What follows are calculated lattice parameter c and volume per atom for 14 crystals of space group Cc. I did the calculations in SevenNet at the SevenNet-l3i5+D3(BJ) level. Unlike the other columns, the mean atomic mass needs no calculation. The formula determines it.

```
crystal    c (Å)  volume per atom (Å³)  mean atomic mass (u)
GaIn2Sb3    7.84                  32.7                 110.8
WMoSe4      5.70                  19.8                  99.3
Al2GaSb3    7.50                  28.8                  81.5
GaB2Sb3     6.65                  20.9                  76.1
AlInAsP     7.06                  24.1                  61.9
GaIn2N3     5.91                  14.3                  56.9
CdPdO3      5.54                  13.6                  53.4
Al2GaP3     6.67                  20.2                  36.1
ZrSi2N4     5.71                  10.8                  29.1
Mg2TiGeO6   5.58                  12.2                  26.5
Si2GeN4     5.69                  10.1                  26.4
Mg2SiGeO6   5.41                  11.4                  24.5
Si2CSO      5.55                  15.7                  23.2
Si5GeN8     5.68                  10.8                  23.2
```

I get the largest volume per atom for GaIn2Sb3 (32.7 Å³) and the smallest volume per atom for Si2GeN4 (10.1 Å³). Where the volume per atom is larger, the mean atomic mass is mostly higher as well. Si2CSO and ZrSi2N4 don't fit the trend. Although Si2CSO has the larger volume per atom (15.7 Å³ versus 10.8 Å³), its mean atomic mass is lower: 23.2 u against 29.1 u. AlInAsP and WMoSe4 likewise do not fit. Although the volume per atom of AlInAsP is larger (24.1 Å³ versus 19.8 Å³), AlInAsP has a mean atomic mass of 61.9 u, which is lower than the 99.3 u I got for WMoSe4. Among the 3 crystals that contain antimony, the mean volume per atom is 27.5 Å³, compared with 14.8 Å³ for the remaining ones.